## Computed density, melting point and lattice parameter a for crystals with the cubic Laves structure

I ran r2SCAN calculations in VASP for 9 crystals with the cubic Laves structure, and the table below gives the density, melting point and lattice parameter a that came out of them. A machine-learned potential gave a first melting point, which was then corrected to r2SCAN.

| crystal | density (g/cm³) | melting point (K) | a (Å) |
|---|---|---|---|
| LaMg2 | 3.676 | 1099 | 8.783 |
| LaAl2 | 4.777 | 1627 | 8.125 |
| CaAl2 | 2.453 | 1437 | 7.986 |
| SrPd2 | 8.194 | 1516 | 7.868 |
| YAl2 | 3.923 | 1842 | 7.850 |
| CaPd2 | 7.417 | 1505 | 7.680 |
| CaPt2 | 12.718 | 2147 | 7.660 |
| YIr2 | 14.622 | 2581 | 7.548 |
| ZrZn2 | 7.442 | 1375 | 7.345 |

No crystal in the table has a density above that of YIr2, which is 14.622 g/cm³, or below that of CaAl2, which is 2.453 g/cm³. The lattice parameter a and the density broadly run against each other here, so that a larger lattice parameter a usually comes with a lower density. Not every pair fits, though. SrPd2 has a lattice parameter a of 7.868 Å and CaPd2 one of 7.680 Å, so SrPd2 is the one with the larger lattice parameter a, and still its density of 8.194 g/cm³ is higher than the 7.417 g/cm³ of CaPd2. With a lattice parameter a of 7.680 Å, CaPd2 is almost level with CaPt2 at 7.660 Å, but the density is 7.417 g/cm³ for CaPd2 and 12.718 g/cm³ for CaPt2.